## Crystals of space group P3m1 that contain platinum compared by elastic constant C33, elastic constant C44 and longitudinal speed of sound

Below are 10 crystals of space group P3m1 that contain platinum. Their elastic constant C33, elastic constant C44 and longitudinal speed of sound were calculated using PET-OMat-S as implemented in UPET 0.3.1.

```json
[
  {"crystal": "NiPtGe", "C33 (GPa)": 136, "C44 (GPa)": 33, "longitudinal speed of sound (km/s)": 3.93},
  {"crystal": "Co6Pt2SiGe3", "C33 (GPa)": 142, "C44 (GPa)": 38, "longitudinal speed of sound (km/s)": 4.26},
  {"crystal": "FePdPt", "C33 (GPa)": 294, "C44 (GPa)": 59, "longitudinal speed of sound (km/s)": 4.37},
  {"crystal": "FeNiPt2", "C33 (GPa)": 311, "C44 (GPa)": 43, "longitudinal speed of sound (km/s)": 4.43},
  {"crystal": "FeCo3Pt2", "C33 (GPa)": 307, "C44 (GPa)": 34, "longitudinal speed of sound (km/s)": 4.60},
  {"crystal": "CoCuPt", "C33 (GPa)": 303, "C44 (GPa)": 62, "longitudinal speed of sound (km/s)": 4.67},
  {"crystal": "Ni2CuPt", "C33 (GPa)": 307, "C44 (GPa)": 50, "longitudinal speed of sound (km/s)": 4.82},
  {"crystal": "NiPtRh2", "C33 (GPa)": 355, "C44 (GPa)": 57, "longitudinal speed of sound (km/s)": 4.95},
  {"crystal": "Al3CuPt", "C33 (GPa)": 269, "C44 (GPa)": 58, "longitudinal speed of sound (km/s)": 5.38},
  {"crystal": "Al3NiPt", "C33 (GPa)": 288, "C44 (GPa)": 79, "longitudinal speed of sound (km/s)": 5.73}
]
```

On the whole, the elastic constant C44 is higher where the longitudinal speed of sound is higher. Compare Ni2CuPt and FePdPt: 4.82 km/s against 4.37 km/s for the longitudinal speed of sound, but 50 GPa against 59 GPa for the elastic constant C44, so the elastic constant C44 of Ni2CuPt is lower despite its higher longitudinal speed of sound.

NiPtRh2 and CoCuPt go against the tendency too. Although the longitudinal speed of sound of NiPtRh2 (4.95 km/s) is higher than that of CoCuPt (4.67 km/s), the elastic constant C44 of NiPtRh2 (57 GPa) is lower than that of CoCuPt (62 GPa). For FeCo3Pt2 and CoCuPt the longitudinal speed of sound is almost equal (4.60 km/s, 4.67 km/s), whereas the elastic constant C44 is 34 GPa for one and 62 GPa for the other.